Let us work through a set of 11 crystals that contain cadmium. Their effective hole mass and effective electron mass were calculated with VASP 6.6.1 at the mBJ level and are listed below. A relaxation with r2SCAN provided the crystal structures for these calculations.

```
crystal     structure  hole mass (mₑ)  electron mass (mₑ)
Cd2SiGeO6      P2_1/c             1.7               0.330
MgZnCd2O4          Pm             1.2               0.346
CdAgAuSiS4        I-4             1.1               0.260
CdZnS2           P3m1             0.8               0.297
Mg4CdS5           R3m             0.8               0.386
CdZnS2            R3m             0.6               0.258
ZnCd2HgS4          Pc             0.5               0.234
Cd4TeSe3           Cm             0.4               0.167
Zn3CdHgSe5       Imm2             0.4               0.170
ZnCdTe2          P3m1             0.4               0.160
BeCdGe2As4        I-4             0.2               0.246
```

The largest effective hole mass in the table belongs to Cd2SiGeO6 (1.7 mₑ). The smallest belongs to BeCdGe2As4 (0.2 mₑ). Now compare effective electron mass with effective hole mass. On the whole, the crystals with a larger effective electron mass are also the ones whose effective hole mass is larger. An exception appears with Mg4CdS5 and Cd2SiGeO6. Although Mg4CdS5 has the larger effective electron mass (0.386 mₑ against 0.330 mₑ), its effective hole mass of 0.8 mₑ is smaller than the 1.7 mₑ of Cd2SiGeO6.